I calculated the formation energy and maximum atomic spin moment of 14 crystals that contain iridium with r2SCAN in the unnamed code, and the table below lists the results.

```
crystal     structure  formation energy (eV/atom)  max. spin moment of an atom (μB)
Mn2PdIr        P4/mmm                      -0.421                               3.9
Mn3AlIr4        Im-3m                      -0.575                               3.6
Mn2Ni3Ir3        P4mm                      -0.195                               3.4
Fe2IrSn         F-43m                      -0.043                               3.1
Ta4Fe2IrOs       R-3m                      -0.274                               2.1
Co3Ni3Ir          R3m                       0.057                               2.0
NbVIr2O8         Immm                      -1.855                               1.0
Ni2AgIr3         P3m1                       0.182                               1.0
Ni2CuIr3         P3m1                       0.100                               0.9
VIrO4            Cmmm                      -1.759                               0.9
V3IrO8           C2/m                      -2.195                               0.8
AuIr          WC type                       0.450                               0.5
K2IrMoO6       P4/mmm                      -1.703                               0.4
Ir3WO8           Immm                      -1.256                               0.4
```

Averaged over the 3 crystals that contain manganese, the maximum atomic spin moment is 3.6 μB. For the rest it is 1.2 μB. I checked whether the maximum atomic spin moment tracks the formation energy, and in this set it does not in any clear way.